**Minimum direct gaps of crystals of space group Amm2**

We calculated the minimum direct gaps for 10 crystals of space group Amm2, using PBE in SIESTA 5.4.2, and collected the results in the table that follows. The geometries used here come from an earlier relaxation with PBEsol. We didn't calculate the mean atomic mass. You can read it off the chemical formula.

```
crystal     minimum direct gap (eV)  mean atomic mass (u)
NaLiB2F8                        8.4                 16.96
NaLiB2Cl8                       5.8                 27.93
NaNbO3                          2.9                 32.78
HfGe3O8                         1.8                 43.70
Ta3NbO10                        2.6                 56.84
NaLiB2Br8                       4.7                 57.57
BaZr2PbO6                       3.8                 62.30
BaSn2PbO6                       1.5                 67.79
ZrSnPb2O6                       2.3                 72.03
MgZn2CdSe4                      1.5                 72.92
```

On the whole, the higher the mean atomic mass, the smaller the minimum direct gap, as a rule rather than without fail. Compare BaZr2PbO6 with HfGe3O8. The mean atomic mass is higher for BaZr2PbO6 (62.30 u against 43.70 u), but the minimum direct gap of BaZr2PbO6 is larger (3.8 eV against 1.8 eV). We see the same kind of exception again with NaLiB2Br8 and NaNbO3. Here NaLiB2Br8 has the higher mean atomic mass, 57.57 u against 32.78 u for NaNbO3, so you might expect its minimum direct gap to follow, but the minimum direct gap of NaLiB2Br8 is larger, at 4.7 eV compared with 2.9 eV.